The elastic constant C33, shear modulus and density of crystals of space group R3m that contain nitrogen

This table holds calculated elastic constant C33, shear modulus and density for 9 crystals of space group R3m that contain nitrogen. The method was GFN1-xTB, run in tblite 0.8.0.

| crystal | C33 (GPa) | shear modulus (GPa) | density (g/cm³) |
|---|---|---|---|
| In4AsP2N | 102.0 | 16 | 5.183 |
| In4P3N | 109.7 | 24 | 4.825 |
| In5P4N | 110.1 | 24 | 4.766 |
| HfSi4PbN8 | 275.5 | 90 | 6.871 |
| AlB4As4N | 329.2 | 103 | 4.990 |
| HfTi3CN3 | 360.0 | 110 | 7.980 |
| ZrSi4GeN8 | 393.7 | 136 | 4.762 |
| HfTi3C3N | 396.0 | 126 | 7.649 |
| GaB4N5 | 625.8 | 217 | 4.355 |

Sorting by the density does not sort the shear modulus in any clear way.